### Calculated transverse speed of sound, bulk modulus, mean nearest-neighbour distance and lattice parameter c for crystals of space group I4mm that contain antimony

For each of 6 crystals of space group I4mm that contain antimony, the following table gives the transverse speed of sound, bulk modulus, mean nearest-neighbour distance and lattice parameter c as calculated with PET-OMAD-S in UPET 0.3.1.

<table>
<tr><th>crystal</th><th>transverse speed of sound (km/s)</th><th>bulk modulus (GPa)</th><th>mean nearest-neighbour distance (Å)</th><th>c (Å)</th></tr>
<tr><td>Pt6BiSb</td><td>1.5</td><td>167.75</td><td>2.78</td><td>17.26</td></tr>
<tr><td>Ba4BiSb</td><td>1.6</td><td>23.01</td><td>3.55</td><td>18.88</td></tr>
<tr><td>KNa3Mg4Sb4</td><td>2.0</td><td>25.54</td><td>3.02</td><td>15.57</td></tr>
<tr><td>K3NaMg4Sb4</td><td>2.1</td><td>23.70</td><td>3.11</td><td>16.19</td></tr>
<tr><td>K4Mg4Sb3P</td><td>2.2</td><td>22.51</td><td>3.00</td><td>16.14</td></tr>
<tr><td>K4Mg4SbP3</td><td>2.7</td><td>27.01</td><td>2.91</td><td>15.47</td></tr>
</table>

Of all entries, Pt6BiSb has the lowest transverse speed of sound at 1.5 km/s, whereas K4Mg4SbP3 reaches 2.7 km/s, the highest transverse speed of sound listed. In most cases, a higher transverse speed of sound goes together with a smaller lattice parameter c. This does not hold for Ba4BiSb compared with Pt6BiSb. With a higher transverse speed of sound, 1.6 km/s versus 1.5 km/s, Ba4BiSb nonetheless has a larger lattice parameter c, 18.88 Å versus 17.26 Å.